Calculated degree of spin polarisation near the Fermi level and density of states near the Fermi level of crystals that contain vanadium

For 14 crystals that contain vanadium, the degree of spin polarisation near the Fermi level and density of states near the Fermi level given below were calculated with optB88-vdW in VASP. The crystal structures had been relaxed beforehand with PBE+D3(BJ). The mean atomic mass is independent of the calculations, being determined by the formula.

| crystal | structure | degree of spin polarisation (%) | mean atomic mass (u) | DOS within 0.2 eV of the Fermi level (states/eV per atom) |
|---|---|---|---|---|
| VGaSe2S2 | P-6m2 | 35.91 | 57.12 | 0.708 |
| VBiSe4 | P-6m2 | 15.42 | 95.97 | 0.571 |
| VPtTe4 | C2/m | 42.20 | 126.07 | 0.547 |
| VFeSe2S2 | P-6m2 | 31.65 | 54.81 | 0.537 |
| HfVS4 | C2/m | 81.63 | 59.61 | 0.485 |
| VPtTe2Se2 | Cm | 37.29 | 109.86 | 0.475 |
| VSnS4 | P2/m | 56.61 | 49.65 | 0.464 |
| VSbSe4 | P-6m2 | 24.76 | 81.43 | 0.445 |
| VSbCl8 | Cmmm | 46.51 | 45.63 | 0.425 |
| VPtSe4 | C2/m | 60.65 | 93.65 | 0.413 |
| VSnSe2S2 | P3m1 | 75.67 | 65.29 | 0.399 |
| VAsSe4 | P-6m2 | 26.37 | 73.62 | 0.373 |
| VPtS4 | C2/m | 75.12 | 62.38 | 0.363 |
| VMoSeS3 | P3m1 | 29.94 | 53.67 | 0.262 |

Across the table, the density of states near the Fermi level varies without evident dependence on the degree of spin polarisation near the Fermi level. A mean degree of spin polarisation near the Fermi level of 37.52 % is found for the 9 crystals that contain selenium, compared with 60.41 % for all others.